Defect formation energy and outward shift of the neighbours of point defects in crystals that contain lanthanum

Calculations with PET-MAD-S 1.6, performed in UPET, provide the defect formation energy and outward shift of the neighbours of the 9 point defects in crystals that contain lanthanum tabulated below.

| crystal | crystal structure | defect | defect formation energy (eV) | mean outward shift of neighbours (Å) |
|---|---|---|---|---|
| LaPd2As2 | I4/mmm | Pd vacancy, cell of 24 atoms | 0.46 | −0.11 |
| LaIr3 | R-3m | Ir-on-La antisite (16-fold site), cell of 36 atoms | 1.34 | −0.05 |
| LaAgSb2 | P4/nmm | Sb vacancy (8-fold site), cell of 31 atoms | 1.36 | −0.03 |
| LaY3Al8 | P-4m2 | Y vacancy (next to 12 Al and 4 Y), cell of 23 atoms | 2.46 | −0.03 |
| LaIrGe3 | I4mm | Ir-on-Ge antisite (4-fold site), cell of 25 atoms | 1.05 | −0.02 |
| La2Mg17 | P6_3/mmc | Mg-on-La antisite (18-fold site), cell of 38 atoms | 1.89 | 0.01 |
| La4BiSb3 | Pm-3m | La vacancy (next to 6 Sb), cell of 31 atoms | 5.41 | 0.06 |
| La2MgZn3Al4 | P-4m2 | Zn vacancy (4-fold site), cell of 29 atoms | 1.94 | 0.12 |
| LaRh3B2 | P6/mmm | La-on-Rh antisite, cell of 36 atoms | 3.75 | 0.31 |

In general, the outward shift of the neighbours is larger where the defect formation energy is higher. A counterexample is provided by the Y vacancy in LaY3Al8 and the Mg-on-La antisite in La2Mg17. The former has the higher defect formation energy, 2.46 eV as opposed to 1.89 eV, but the smaller outward shift of the neighbours, −0.03 Å as opposed to 0.01 Å. The crystals the La vacancy in La4BiSb3 and the Pd vacancy in LaPd2As2 mark the two ends of the range in defect formation energy, with 5.41 eV and 0.46 eV, respectively.

Only neutral defects are treated, and the pure elements serve as the reservoir for exchanged atoms.